Crystals of space group R-3m, computed mean nearest-neighbour distance and elastic constant C11

The table lists mean nearest-neighbour distance and elastic constant C11 for 15 crystals of space group R-3m. All values were calculated with SevenNet-0 in SevenNet.

| crystal | mean nearest-neighbour distance (Å) | C11 (GPa) |
|---|---|---|
| YSc4N5 | 2.2864 | 324 |
| Ti3Nb2N5 | 2.1561 | 401 |
| Cu3AgO2 | 1.9196 | 94 |
| Sr3Ta2O8 | 2.0059 | 103 |
| MgPbSe2 | 2.8730 | 86 |
| MoB3 | 1.8848 | 466 |
| GaAgO2 | 2.0505 | 197 |
| Al4Co | 2.6116 | 173 |
| ScCuS2 | 2.2507 | 78 |
| Mg8As4BrCl3 | 2.7372 | 67 |
| KNa4CuSb2 | 2.9791 | 34 |
| CuMo3 | 2.6668 | 289 |
| Al4CoNiRu2 | 2.5229 | 276 |
| NaN3 | 1.5253 | 36 |
| InFe2Co4Pb | 2.5771 | 240 |

Sorting by elastic constant C11 gives no clear order in the mean nearest-neighbour distance. MoB3 has the highest elastic constant C11 in the table, 466 GPa. The lowest elastic constant C11 belongs to KNa4CuSb2, with 34 GPa.